We calculate the band gaps of 15 crystals that contain tin with HSE06@PBE in GPAW 26.7.0, and the following table reports the results. All structures enter these calculations after a prior relaxation with r2SCAN. The calculations do not produce the mean atomic mass. We obtain it from the formula.

| crystal | structure | mean atomic mass (u) | band gap (eV) |
|---|---|---|---|
| Si3Sn | Pmn2_1 | 51 | 0.73 |
| Zr2SiSnO8 | I-4m2 | 38 | 5.40 |
| Si6Ge3Sn3N16 | P1 | 35 | 4.04 |
| Ge3SnTe4 | Cm | 106 | 0.73 |
| Si4GeSn | Imm2 | 51 | 0.71 |
| SnCN2 | R-3m | 40 | 0.98 |
| Li2MgSnS4 | Pc | 36 | 3.61 |
| K2GeSnCl6 | Pm | 48 | 3.86 |
| ZnSi2SnO6 | C2/c | 34 | 4.23 |
| GeSnO4 | Cmmm | 43 | 2.85 |
| Ge3SnO8 | C2 | 39 | 4.71 |
| MgSiGeSnN4 | Pm | 37 | 1.65 |
| Si4GeSn | P3m1 | 51 | 0.73 |
| Ge3Sn3N8 | C2 | 49 | 1.81 |
| Si3Sn2O10 | Imm2 | 32 | 5.10 |

As a rule, though not without exception, the crystals with the larger band gap show the lower mean atomic mass. Compare K2GeSnCl6 with MgSiGeSnN4. The band gap of K2GeSnCl6 is larger (3.86 eV against 1.65 eV), while its mean atomic mass is higher (48 u against 37 u). The tendency fails again for Zr2SiSnO8 and Si6Ge3Sn3N16. Zr2SiSnO8 has the larger band gap, 5.40 eV against 4.04 eV, while its mean atomic mass of 38 u remains higher than the 35 u we find for Si6Ge3Sn3N16. Zr2SiSnO8 shows the largest band gap in the table (5.40 eV), while Si4GeSn (Imm2) shows the smallest (0.71 eV). A mean band gap of 4.46 eV characterizes the 5 crystals that contain oxygen, compared with 1.89 eV for the others.